## Outward shift of the neighbours and maximum shift of a host atom of point defects in crystals that contain tellurium

Below are the outward shift of the neighbours and maximum shift of a host atom of 16 point defects in crystals that contain tellurium, all computed with PET-OMAD-S+D3(BJ) using UPET 0.3.1.

```
crystal     crystal structure                                                                                           defect  mean outward shift of neighbours (Å)  max. shift of a host atom (Å)
Zn2HgTe2Se                 Cm  Te vacancy (next to 1 Hg and 3 Zn), +4.5% biaxial strain in the (10-10) plane, cell of 23 atoms                                −0.606                          3.622
Zn5Te2S3                   C2                                                                     Te vacancy, cell of 39 atoms                                −0.306                          0.943
CdTe                 wurtzite                                                                     Te vacancy, cell of 35 atoms                                −0.474                          0.917
Ga4Te3S                  P3m1               Ga vacancy (site 1 of 4), −2% biaxial strain in the (0001) plane, cell of 31 atoms                                −0.521                          0.889
Zn3Te2S                  P3m1                                                       Te vacancy (site 2 of 4), cell of 35 atoms                                −0.468                          0.713
SnBiSbTe4                   –                                      Te vacancy (next to 3 Sb and 3 Sn), sheet, cell of 27 atoms                                −0.266                          0.478
Al2TeSe                   R3m                                                                     Se vacancy, cell of 27 atoms                                −0.385                          0.417
MgCu2GeTe4                I-4                                                       Cu vacancy (site 1 of 2), cell of 31 atoms                                −0.186                          0.202
MgZnHgTe3                P3m1                                                              Mg-on-Zn antisite, cell of 24 atoms                                 0.098                          0.186
MoTeSe                  P-6m2                                               Se-on-Mo antisite (next to 6 Se), cell of 24 atoms                                 0.104                          0.173
BiSb3Te4S2                R3m                                                 S-on-Te antisite (site 3 of 4), cell of 30 atoms                                −0.112                          0.161
Zn4TeSe2S                  Pm                                                Te-on-Se antisite (site 1 of 2), cell of 32 atoms                                 0.131                          0.149
Sb2Te2Se                 R-3m                      Se-on-Sb antisite, +2% biaxial strain in the (0001) plane, cell of 35 atoms                                −0.018                          0.129
Mg3TeSe2                P-3m1                                                              Se-on-Te antisite, cell of 54 atoms                                −0.127                          0.128
Bi3Te2Se                 P3m1                                                Se-on-Te antisite (site 4 of 4), cell of 36 atoms                                −0.097                          0.100
Sb4Te3Se3                  Cm                                                Te-on-Sb antisite (site 2 of 4), cell of 30 atoms                                 0.028                          0.092
```

In most cases, a crystal with a larger outward shift of the neighbours has a smaller maximum shift of a host atom. Not all crystals follow this. The Mg-on-Zn antisite in MgZnHgTe3 has a larger outward shift of the neighbours than the Se-on-Te antisite in Mg3TeSe2 (0.098 Å against −0.127 Å) but a larger maximum shift of a host atom (0.186 Å against 0.128 Å). The Te-on-Se antisite in Zn4TeSe2S tops the table in outward shift of the neighbours with 0.131 Å, while the Te vacancy in Zn2HgTe2Se is at the bottom with −0.606 Å.